This table holds densities of 11 crystals that contain sulfur. None of it is measured. I calculated everything with PBEsol in GPAW. The mean atomic mass is not computed. I derived it from the formula.

```
crystal    structure  mean atomic mass (u)  density (g/cm³)
Sn4TeSe2S       C2/m                  99.1              6.2
Ba2SO           R-3m                  80.7              5.2
Nb4P4SeS3         C2                  55.9              5.8
GaCdSbS4         I-4                  61.7              4.2
HfTi7S8        P-6m2                  48.1              5.4
Mg2ZnSe2S     Cmc2_1                  50.7              3.6
Cu3SeS2        P-6m2                  55.6              5.3
Cd5Te4S          R3m                 110.5              5.8
ZnGa2S4         Ama2                  47.6              3.8
MgZn5S6         P31m                  45.3              3.8
CuSbS2          Amm2                  62.4              5.6
```

Sn4TeSe2S has the highest density in the table, 6.2 g/cm³. Mg2ZnSe2S has the lowest, 3.6 g/cm³. Crystals with a higher density mostly have a higher mean atomic mass too. Compare Nb4P4SeS3 and Ba2SO. The density of Nb4P4SeS3 is higher (5.8 g/cm³ against 5.2 g/cm³), but its mean atomic mass, 55.9 u, is lower than that of Ba2SO, 80.7 u. I note that Ba2SO has the heavier atoms and still the lower density. The reason is the space per atom, 25.983 Å³ for Ba2SO compared with 16.081 Å³ for Nb4P4SeS3. Averaged over the 3 crystals that contain zinc, the density is 3.7 g/cm³. For the others it is 5.4 g/cm³.